Listed here are 16 films with (111) faces with their work function and density of states near the Fermi level. These are calculated values, obtained with PBEsol in GPAW 26.7.0, not measurements.

```json
[
  {"crystal": "Mg3Cd(111)", "crystal structure": "Cu3Au type", "film": "12.7 Å", "work function (eV)": 3.91, "DOS within 0.2 eV of the Fermi level (states/eV per atom)": 0.462},
  {"crystal": "TaIn3(111)", "crystal structure": "–", "film": "9 Å, Ta at the surface", "work function (eV)": 4.31, "DOS within 0.2 eV of the Fermi level (states/eV per atom)": 1.291},
  {"crystal": "Nb(111)", "crystal structure": "bcc", "film": "4.8 Å", "work function (eV)": 3.76, "DOS within 0.2 eV of the Fermi level (states/eV per atom)": 0.913},
  {"crystal": "LaInPb2(111)", "crystal structure": "–", "film": "8 Å, Pb at the surface", "work function (eV)": 3.71, "DOS within 0.2 eV of the Fermi level (states/eV per atom)": 0.498},
  {"crystal": "Mo(111)", "crystal structure": "bcc", "film": "5.4 Å", "work function (eV)": 4.10, "DOS within 0.2 eV of the Fermi level (states/eV per atom)": 1.273},
  {"crystal": "Pt3Ru2Sn4(111)", "crystal structure": "–", "film": "11 Å, Ru at the surface", "work function (eV)": 5.12, "DOS within 0.2 eV of the Fermi level (states/eV per atom)": 0.929},
  {"crystal": "Cu3Sb2(111)", "crystal structure": "–", "film": "10 Å, Sb at the surface", "work function (eV)": 3.59, "DOS within 0.2 eV of the Fermi level (states/eV per atom)": 0.349},
  {"crystal": "Cd(111)", "crystal structure": "–", "film": "13 Å, Cd at the surface", "work function (eV)": 4.16, "DOS within 0.2 eV of the Fermi level (states/eV per atom)": 0.356},
  {"crystal": "TiPd3(111)", "crystal structure": "Cu3Au type", "film": "6.7 Å", "work function (eV)": 5.01, "DOS within 0.2 eV of the Fermi level (states/eV per atom)": 0.483},
  {"crystal": "Pt(111)", "crystal structure": "fcc", "film": "18.1 Å", "work function (eV)": 5.81, "DOS within 0.2 eV of the Fermi level (states/eV per atom)": 1.901},
  {"crystal": "Ir3Mo(111)", "crystal structure": "Cu3Au type", "film": "8.9 Å", "work function (eV)": 5.39, "DOS within 0.2 eV of the Fermi level (states/eV per atom)": 0.713},
  {"crystal": "Al(111)", "crystal structure": "fcc", "film": "11.6 Å", "work function (eV)": 4.18, "DOS within 0.2 eV of the Fermi level (states/eV per atom)": 0.428},
  {"crystal": "LaIn3(111)", "crystal structure": "Cu3Au type", "film": "8.2 Å", "work function (eV)": 3.56, "DOS within 0.2 eV of the Fermi level (states/eV per atom)": 0.888},
  {"crystal": "Au(111)", "crystal structure": "–", "film": "13 Å, Au at the surface", "work function (eV)": 5.05, "DOS within 0.2 eV of the Fermi level (states/eV per atom)": 0.267},
  {"crystal": "Ag(111)", "crystal structure": "fcc", "film": "7.0 Å", "work function (eV)": 4.55, "DOS within 0.2 eV of the Fermi level (states/eV per atom)": 0.303},
  {"crystal": "TiPt3(111)", "crystal structure": "Cu3Au type", "film": "6.8 Å", "work function (eV)": 5.26, "DOS within 0.2 eV of the Fermi level (states/eV per atom)": 0.661}
]
```

The largest work function in the table belongs to Pt(111) (5.81 eV). The smallest work function belongs to LaIn3(111) (3.56 eV). No clear connection between the work function and the density of states near the Fermi level can be seen in these data. Of the crystals listed, 3 contain platinum. Their mean work function is 5.40 eV, while that of the others is 4.25 eV. Although the work function of Mo(111) (4.10 eV) is close to that of Cd(111) (4.16 eV), their densities of states near the Fermi level are well apart, at 1.273 states/eV per atom and 0.356 states/eV per atom.